**Crystals that contain magnesium and their density, volume per atom and minimum direct gap**

Below you'll find density, volume per atom and minimum direct gap for 11 crystals that contain magnesium. These are calculated values. I used CP2K 2026.2 with PBE+D4. The mean atomic mass follows from the formula alone. The calculations don't give it.

| crystal | structure | density (g/cm³) | volume per atom (Å³) | mean atomic mass (u) | minimum direct gap (eV) |
|---|---|---|---|---|---|
| MgCO3 | R-3c | 2.90 | 9.648 | 17 | 5.6 |
| MgH2 | rutile | 1.46 | 9.991 | 9 | 4.6 |
| Mg3Zn2O5 | C2/m | 4.80 | 9.809 | 28 | 2.6 |
| MgZn2Se2S | I-4m2 | 4.17 | 22.891 | 58 | 1.8 |
| MgZnSe2 | Cm | 4.15 | 24.751 | 62 | 1.7 |
| MgZn3CdS5 | R3m | 3.87 | 21.141 | 49 | 1.6 |
| MgSiN2 | R3m | 3.04 | 10.963 | 20 | 1.6 |
| MgCdS2 | R-3m | 4.45 | 18.741 | 50 | 1.6 |
| MgZn2O3 | I-4m2 | 4.62 | 12.175 | 34 | 1.4 |
| Mg3Sb2 | P-3m1 | 3.99 | 26.334 | 63 | 1.0 |
| MgZn3CdTe5 | R3m | 5.27 | 30.596 | 97 | 0.9 |

There is a rough inverse trend. A larger minimum direct gap mostly comes with a smaller volume per atom. Compare MgZnSe2 with MgZn2O3. MgZnSe2 has a larger minimum direct gap (1.7 eV against 1.4 eV). Its volume per atom, though, is larger: 24.751 Å³ against 12.175 Å³. The largest minimum direct gap in the table belongs to MgCO3 (5.6 eV). The smallest belongs to MgZn3CdTe5 (0.9 eV). Of these crystals, 3 contain oxygen. Their mean minimum direct gap is 3.2 eV, against 1.9 eV for the rest.